For 6 crystals of space group R-3m that contain oxygen, the maximum atomic spin moment and Fermi velocity were calculated with PBEsol in FLEUR MaX-R8.1. The values are given below. Prior to these calculations, all structures had been relaxed with PBE. Values of mean atomic mass follow directly from the chemical formula.

| crystal | mean atomic mass (u) | max. spin moment of an atom (μB) | mean Fermi velocity (×10⁵ m/s) |
|---|---|---|---|
| MgCuO2 | 30.0 | 0.000 | 1.293 |
| Co2SO | 41.5 | 1.937 | 1.051 |
| CoNiO2 | 37.4 | 2.372 | 1.315 |
| MgCoO2 | 28.8 | 2.587 | 1.268 |
| Fe2SO | 39.9 | 3.073 | 1.432 |
| MnCdO2 | 49.8 | 4.336 | 2.387 |

Crystals with a higher Fermi velocity mostly have a larger maximum atomic spin moment as well. Against the tendency, the maximum atomic spin moment of MgCuO2 is smaller than that of Co2SO (0.000 μB against 1.937 μB), although MgCuO2 has the higher Fermi velocity (1.293 ×10⁵ m/s against 1.051 ×10⁵ m/s). The Fermi velocity of MgCuO2 (1.293 ×10⁵ m/s) is close to that of CoNiO2 (1.315 ×10⁵ m/s). Their maximum atomic spin moments, 0.000 μB and 2.372 μB, differ clearly. The Fermi velocity of MnCdO2, 2.387 ×10⁵ m/s, is the highest Fermi velocity in the table. At the other end stands Co2SO with 1.051 ×10⁵ m/s.